Calculated density, Poisson's ratio and lattice parameter a for crystals with the Heusler structure

This table gives calculated values of the density, Poisson's ratio and lattice parameter a for 13 crystals with the Heusler structure. All calculations were carried out with PBE in VASP 6.6.1.

| crystal | density (g/cm³) | Poisson's ratio | a (Å) |
|---|---|---|---|
| NaGa2Cd | 5.3 | 0.4121 | 6.9914 |
| TiNbMo2 | 8.5 | 0.3989 | 6.3920 |
| ScZn2Au | 9.3 | 0.3379 | 6.4306 |
| Ti2NbPt | 9.9 | 0.3291 | 6.3565 |
| LiRu2W | 11.8 | 0.3262 | 6.0391 |
| Li2AlAg | 4.0 | 0.3066 | 6.2691 |
| Al2CoIr | 9.9 | 0.3025 | 5.8936 |
| Li2TlAg | 7.5 | 0.2934 | 6.6123 |
| Ta2OsW | 18.5 | 0.2908 | 6.4220 |
| Al2RhRu | 8.0 | 0.2560 | 5.9954 |
| NbAlFe2 | 7.5 | 0.2491 | 5.9088 |
| TaAlFe2 | 10.3 | 0.2398 | 5.9062 |
| VAlFe2 | 6.8 | 0.2397 | 5.7012 |

On the whole, the Poisson's ratio is higher where the lattice parameter a is larger. The trend does not hold everywhere. Compare Li2TlAg and Ti2NbPt, with a lattice parameter a of 6.6123 Å and 6.3565 Å respectively. Although Li2TlAg has the larger lattice parameter a, its Poisson's ratio of 0.2934 is lower than the 0.3291 found for Ti2NbPt.